We report the surface energy and mean nearest-neighbour distance of 7 films with (110) faces. Every value results from a calculation with PET-MAD-S 1.6+D3(BJ) in UPET 0.3.1.

```
crystal       crystal structure    film  surface energy (J/m²)  mean nearest-neighbour distance (Å)
KF(110)               rock salt  16.9 Å                    0.6                                 2.61
BeS(110)            zinc blende  20.7 Å                    0.9                                 2.08
CdSnAs2(110)              I-42d   6.5 Å                    0.7                                 2.59
GaSb(110)           zinc blende  17.6 Å                    0.7                                 2.63
Ba2S3(110)               I4_1md   6.5 Å                    0.7                                 2.66
KCl(110)              rock salt  11.3 Å                    0.4                                 3.07
TiO2(110)              P4_2/mnm   6.4 Å                    0.8                                 1.84
```

The surface energy and the mean nearest-neighbour distance run in opposite directions: where the surface energy is higher, the mean nearest-neighbour distance is usually smaller. The trend does not hold for Ba2S3(110) and KF(110). Although the surface energy of Ba2S3(110) is higher (0.7 J/m² against 0.6 J/m²), its mean nearest-neighbour distance is larger (2.66 Å against 2.61 Å). BeS(110) has the highest surface energy in the table (0.9 J/m²), and KCl(110) has the lowest surface energy (0.4 J/m²).